This page collects c-axis product of resistivity and mean free path, c-axis Drude plasma energy and formation energy for 6 crystals of space group R32. All values come from PBE calculations in VASP 6.6.1.

| crystal | c-axis product of resistivity and mean free path (×10⁻¹⁶ Ω m²) | c-axis Drude plasma energy (eV) | formation energy (eV/atom) |
|---|---|---|---|
| Ti3S2 | 46.2 | 1.4 | −0.95 |
| VMo2N3 | 6.1 | 6.4 | −0.65 |
| VW2N3 | 6.1 | 6.5 | −0.53 |
| Ni3S2 | 18.5 | 3.1 | −0.38 |
| W2MoC3 | 36.1 | 2.6 | −0.20 |
| ZrBe5 | 21.9 | 3.5 | 0.35 |

At the top of the range for formation energy stands ZrBe5 with 0.35 eV/atom. At the bottom stands Ti3S2 with −0.95 eV/atom. The formation energy does not follow the c-axis Drude plasma energy in any clear way here.